### Results for films that contain lithium: calculated band gap and ionisation energy

For each of 8 films that contain lithium, the band gap and ionisation energy given in the table were obtained from HSE06@PBE calculations carried out with GPAW 26.7.0. The crystal structures used in these calculations had previously been relaxed with PBEsol.

<table>
<tr><th>crystal</th><th>crystal structure</th><th>film</th><th>band gap (eV)</th><th>ionisation energy (eV)</th></tr>
<tr><td>LiAlF4(110)</td><td>–</td><td>9 Å, F at the surface</td><td>8.915</td><td>11.489</td></tr>
<tr><td>LiCl(110)</td><td>rock salt</td><td>9.0 Å</td><td>6.272</td><td>7.594</td></tr>
<tr><td>LiLa2TaO6(010)</td><td>P2_1/c</td><td>11.5 Å</td><td>5.163</td><td>6.700</td></tr>
<tr><td>Li2PtF6(001)</td><td>P4_2/mnm</td><td>4.6 Å</td><td>4.672</td><td>8.325</td></tr>
<tr><td>Li3AlGa2O6(010)</td><td>C2/m</td><td>4.3 Å</td><td>3.704</td><td>6.657</td></tr>
<tr><td>LiAgCl2(110)</td><td>–</td><td>7 Å, Ag at the surface</td><td>3.506</td><td>7.153</td></tr>
<tr><td>Na3LiS4(11-20)</td><td>P-6m2</td><td>8.6 Å</td><td>2.379</td><td>4.796</td></tr>
<tr><td>Li3Sb(110)</td><td>Fm-3m</td><td>4.6 Å</td><td>1.027</td><td>3.666</td></tr>
</table>

In the majority of cases, the crystals of larger band gap are also those of higher ionisation energy. LiCl(110) and Li2PtF6(001) go against this tendency. LiCl(110) has the larger band gap of the two (6.272 eV against 4.672 eV). Yet its ionisation energy is lower: 7.594 eV against 8.325 eV. Among the crystals in the table, LiAlF4(110) has the highest ionisation energy, at 11.489 eV, and Li3Sb(110) has the lowest ionisation energy, at 3.666 eV.